The table below lists the calculated substitution energy and maximum atomic spin moment of 14 point defects in crystals that contain nickel, obtained with PBEsol in the unnamed code.

```
crystal	crystal structure	defect	substitution energy (eV)	max. spin moment of an atom (μB)
NiO	R-3m	Ca-doped, cell of 28 atoms	-4.615	1.32
Fe2CoNi5	Pmmm	Al-doped, cell of 32 atoms	-1.288	2.74
Fe2CoNi2	I4/mmm	Al-doped, cell of 25 atoms	-1.277	2.44
InNi3	Cu3Au type	Pd-doped, cell of 32 atoms	-0.349	0.28
Fe4CoNi2Pt	P4/mmm	Zn-doped, cell of 32 atoms	-0.102	2.60
MnNiF4	Cmmm	Cu-doped, cell of 24 atoms	0.265	3.96
Al2Ni3	P4/mmm	Co-doped, cell of 40 atoms	0.377	1.02
Mg3Ni20B6	Fm-3m	Co-doped, cell of 29 atoms	0.397	1.06
CoNi4Ru3	P2/m	Cu-doped, cell of 32 atoms	0.434	1.76
MnNi	CsCl type	Ag-doped, cell of 32 atoms	1.290	3.34
FeNi3	Cu3Au type	Na-doped, cell of 32 atoms	2.950	2.91
NiF2	rutile	S-doped, −0.8% biaxial strain in the (001) plane, cell of 24 atoms	3.498	1.56
Al2NiO4	spinel	Ge-doped, cell of 56 atoms	3.651	1.50
GeNi2O4	spinel	Br-doped, cell of 28 atoms	3.953	1.54
```

Of all entries, Br-doped GeNi2O4 shows the highest substitution energy, 3.953 eV, and Ca-doped NiO the lowest, -4.615 eV. The maximum atomic spin moment does not follow the substitution energy in any clear way across this set. The energies below are for neutral defects, where atoms are exchanged with the pure elements.